The table lists 14 crystals of three elements with their volume per atom and minimum direct gap. We calculate all values with PBEsol in Quantum ESPRESSO.

| crystal | structure | volume per atom (Å³) | minimum direct gap (eV) |
|---|---|---|---|
| Al7InN8 | P-3m1 | 9.076 | 3.80 |
| Mg3ZnO4 | C2/m | 9.440 | 3.67 |
| ZnSiO3 | Cm | 9.930 | 1.09 |
| Li3AlN2 | I4_1/amd | 10.172 | 0.50 |
| CuRhO2 | R-3m | 11.545 | 1.00 |
| Cu3AgO2 | R-3m | 13.738 | 0.84 |
| HfPbO3 | P4mm | 14.122 | 2.59 |
| Ba2ZrO4 | I4/mmm | 16.671 | 3.17 |
| AlGa2P3 | Imm2 | 20.243 | 1.86 |
| Na4SeS | P4/mmm | 24.454 | 2.17 |
| Zn3CdTe4 | Cm | 29.437 | 0.97 |
| CsAlS2 | Fd-3m | 32.325 | 1.83 |
| K5ICl4 | R-3m | 32.342 | 3.53 |
| Cs2PdBr6 | Fm-3m | 32.691 | 0.61 |

The minimum direct gap neither rises nor falls in any clear way with the volume per atom here.